# Values of shear modulus, Debye temperature and bulk modulus in crystals that contain copper

For 9 crystals that contain copper, we calculated the shear modulus, Debye temperature and bulk modulus with PBEsol, using VASP 6.6.1. The results are collected in the table below.

| crystal | structure | shear modulus (GPa) | elastic Debye temperature (K) | bulk modulus (GPa) |
|---|---|---|---|---|
| Al3Cu | P-3m1 | 36.94 | 410.30 | 96 |
| NaLiCu2Se2 | P4mm | 18.66 | 246.97 | 37 |
| MgCuSb | half-Heusler | 40.47 | 321.16 | 75 |
| Al5CuRuW | P4/mmm | 100.33 | 513.02 | 164 |
| Cu2Si | P-62m | 36.53 | 331.98 | 153 |
| AlCuIr | Pmmm | 61.70 | 332.87 | 159 |
| CdCu5 | P6/mmm | 47.09 | 324.45 | 127 |
| TiAlCuW | F-43m | 41.93 | 293.74 | 164 |
| Zn3CuO4 | Pm-3m | 63.99 | 476.29 | 192 |

On the whole, the shear modulus rises with the bulk modulus. Compare Cu2Si and MgCuSb. Cu2Si has the higher bulk modulus, 153 GPa against 75 GPa, yet the shear modulus of Cu2Si, at 36.53 GPa, is lower than the 40.47 GPa of MgCuSb. Looking at the shear modulus, the largest value belongs to Al5CuRuW (100.33 GPa) and the smallest to NaLiCu2Se2 (18.66 GPa).